I calculated the mean nearest-neighbour distances of 8 crystals that contain carbon with PBEsol in GPAW and list the results in the table below. The mean atomic mass is taken from the formula of each crystal and does not come from the computations.

| crystal | structure | mean nearest-neighbour distance (Å) | mean atomic mass (u) |
|---|---|---|---|
| Si3Ge5Sn3C | P3m1 | 2.38 | 68.0 |
| Ge7C | Amm2 | 2.24 | 65.1 |
| Hf5NbC4 | P-3m1 | 2.22 | 103.3 |
| Si2SnC | Cm | 2.07 | 46.7 |
| GeSe4C | C2/m | 2.04 | 66.8 |
| Ge2C | P-3m1 | 1.99 | 52.4 |
| GeC | P3m1 | 1.98 | 42.3 |
| Na2PC2N | Pmm2 | 1.79 | 19.2 |

In general, the mean atomic mass is higher where the mean nearest-neighbour distance is larger, although the trend is not strict. An exception is found for Si3Ge5Sn3C and Hf5NbC4: the mean nearest-neighbour distance of Si3Ge5Sn3C is larger (2.38 Å against 2.22 Å), yet its mean atomic mass is lower (68.0 u against 103.3 u). For Ge7C and Hf5NbC4, the mean atomic masses (65.1 u and 103.3 u) differ clearly, although the mean nearest-neighbour distances (2.24 Å and 2.22 Å) are nearly the same. The mean nearest-neighbour distance ranges from 1.79 Å for Na2PC2N to 2.38 Å for Si3Ge5Sn3C.